# Calculated volume per atom and effective hole mass for crystals that contain carbon

GPAW calculations with r2SCAN gave the volume per atom and effective hole mass of the 10 crystals that contain carbon set out in the table.

\begin{tabular}{lrr}
\hline
crystal & volume per atom (Å³) & hole mass (mₑ) \\
\hline
K2SrC2O6 (R-3m) & 14.9 & 2.6 \\
SiGeC6 (P-4m2) & 8.3 & 0.4 \\
Si5SnC6 (Cm) & 11.2 & 0.7 \\
K2CaC2O6 (R-3m) & 13.7 & 2.3 \\
SnC (zinc blende) & 16.0 & 0.2 \\
ZrSi2C3 (P3m1) & 12.3 & 0.2 \\
Si7SnC8 (P3m1) & 11.0 & 0.6 \\
TiSiC2 (P6\_3mc) & 11.7 & 0.7 \\
HfSi2C3 (P6\_3mc) & 12.2 & 0.5 \\
CaCO3 (R-3c) & 12.3 & 2.7 \\
\hline
\end{tabular}

Volume per atom and effective hole mass do not appear to be connected in any clear way across these crystals. HfSi2C3 and CaCO3 have almost the same volume per atom (12.2 Å³ and 12.3 Å³), yet their values of effective hole mass differ clearly: 0.5 mₑ against 2.7 mₑ. Taking only the 3 crystals that contain oxygen gives a mean effective hole mass of 2.5 mₑ. The rest of the table gives 0.5 mₑ.